Scope: 12 crystals of three elements. Quantities: formation energy, bulk modulus, volume per atom and shear modulus. All were calculated with PET-OMAD-S in UPET.

```
crystal    structure  formation energy (eV/atom)  bulk modulus (GPa)  volume per atom (Å³)  shear modulus (GPa)
Ca6MgAu         C2/m                       −0.16                21.9                 33.19                11.86
Y3Mg2Tl        P-3m1                       −0.25                46.6                 26.18                20.22
LiLa2Ag3        R-3m                       −0.25                53.8                 22.03                33.45
Pt2RuTe6        C2/m                       −0.29                63.0                 24.10                20.50
AgGeAs      P4_2/mmc                        0.36                66.9                 21.97                12.85
Cu3AuGe4        P2/m                        0.04               105.7                 16.04                22.75
CuSbN2         I-42d                        0.49               134.6                 13.14                34.89
YAlN2           Ima2                       −1.29               138.5                 14.03                31.47
Ta3Si2Ge4       C222                       −0.40               166.7                 15.31               114.17
WMoSi4          Cmme                       −0.52               208.5                 13.33               163.43
TaNbW2          C2/c                       −0.03               224.6                 16.52                66.55
Ta4C3N         Pm-3m                       −0.80               309.1                 10.82               152.04
```

The shear modulus of WMoSi4 is the highest in the set (163.43 GPa). The shear modulus of Ca6MgAu is the lowest (11.86 GPa). Crystals with a higher shear modulus mostly have a higher bulk modulus as well. The trend fails for LiLa2Ag3 and AgGeAs. Of the two, LiLa2Ag3 has the higher shear modulus, at 33.45 GPa against 12.85 GPa. Yet its bulk modulus of 53.8 GPa is lower than the 66.9 GPa of AgGeAs. Grouped by whether they contain tantalum: mean shear modulus is 110.92 GPa for the 3 that do and 39.05 GPa for those that do not.